Formation energy and mean nearest-neighbour distance of crystals of three elements

Below are the formation energy and mean nearest-neighbour distance of 7 crystals of three elements. We calculated them with PET-OMat-S, using UPET 0.3.1. One column is different: the mean atomic mass is taken from the formula, not from the calculations.

| crystal | structure | formation energy (eV/atom) | mean nearest-neighbour distance (Å) | mean atomic mass (u) |
|---|---|---|---|---|
| Cu3Ag3Sn2 | R-3m | 0.0688 | 2.71 | 94.0 |
| In5AsP4 | R3m | -0.2270 | 2.59 | 77.3 |
| Co3Cu3Sn2 | R-3m | 0.1038 | 2.56 | 75.6 |
| BaTiS3 | P6_3/mmc | -1.6565 | 2.63 | 56.3 |
| VMnN | I4_1md | -0.5744 | 1.94 | 40.0 |
| CoNiSi4 | P4/mmm | -0.4308 | 2.32 | 38.3 |
| LiCdB2 | P-3m1 | 0.2020 | 2.03 | 35.2 |

The largest mean nearest-neighbour distance belongs to Cu3Ag3Sn2, with 2.71 Å. The smallest mean nearest-neighbour distance belongs to VMnN, with 1.94 Å. Here mean nearest-neighbour distance and mean atomic mass mostly rise together. A larger mean nearest-neighbour distance usually comes with a higher mean atomic mass. BaTiS3 and In5AsP4 break the pattern. With 2.63 Å against 2.59 Å, BaTiS3 has the larger mean nearest-neighbour distance. Its mean atomic mass of 56.3 u is lower than the 77.3 u of In5AsP4.